# Table of minimum direct gaps for crystals of space group Cm

This table holds calculated minimum direct gaps for 10 crystals of space group Cm. The method is PBE+D2, and the program is Quantum ESPRESSO. The crystal structures were relaxed beforehand with PBE, a different method from the one used here. Mean atomic mass comes straight from the formula, not from the calculations.

\begin{tabular}{lrr}
\hline
crystal & minimum direct gap (eV) & mean atomic mass (u) \\
\hline
SiGeN2O & 3.42 & 28.95 \\
YSc3Al2N6 & 0.75 & 30.15 \\
YAl2Ga3N6 & 2.18 & 36.34 \\
AlIn2BN4 & 0.82 & 40.43 \\
ScAlIn2N4 & 1.27 & 44.70 \\
YAl2In3N6 & 0.91 & 47.61 \\
AlGaIn2N4 & 0.73 & 47.80 \\
Zn2CdO3 & 0.22 & 48.53 \\
K4P3Br3 & 1.90 & 48.90 \\
K4P3I3 & 1.94 & 63.00 \\
\hline
\end{tabular}

No clear link between the minimum direct gap and the mean atomic mass shows up in these rows. The minimum direct gap ranges from 0.22 eV for Zn2CdO3 up to 3.42 eV for SiGeN2O.